Crystals that contain bromine: minimum direct gaps

Here are 10 crystals that contain bromine with their minimum direct gaps. The values come from GLLB-SC calculations run in GPAW. For the geometries, I used structures that had already been relaxed with PBE+D3(BJ), a different method. Mean atomic mass is just worked out from the formula, so it isn't a computed result like the other columns.

| crystal | minimum direct gap (eV) | mean atomic mass (u) |
|---|---|---|
| ZrHfBr8 (P2) | 4.8 | 90.9 |
| ZrHfBr4Cl4 (P2) | 4.9 | 73.1 |
| MgZnBr4 (C2/m) | 5.5 | 68.2 |
| HfBrN (Pmmn) | 3.8 | 90.8 |
| BeBr2 (Ibam) | 8.8 | 56.3 |
| ScNbP2Br2 (Pm) | 1.4 | 59.9 |
| Mg2BrCl3 (P3m1) | 7.9 | 39.1 |
| TiBr2F2 (Cmmm) | 1.9 | 49.1 |
| NbSe2Br2 (P-1) | 1.7 | 82.1 |
| TiBrN (Pmmn) | 1.6 | 47.3 |

As far as this table goes, the mean atomic mass doesn't follow the minimum direct gap in any consistent way. At the top end for minimum direct gap is BeBr2 with 8.8 eV. At the bottom is ScNbP2Br2 with 1.4 eV.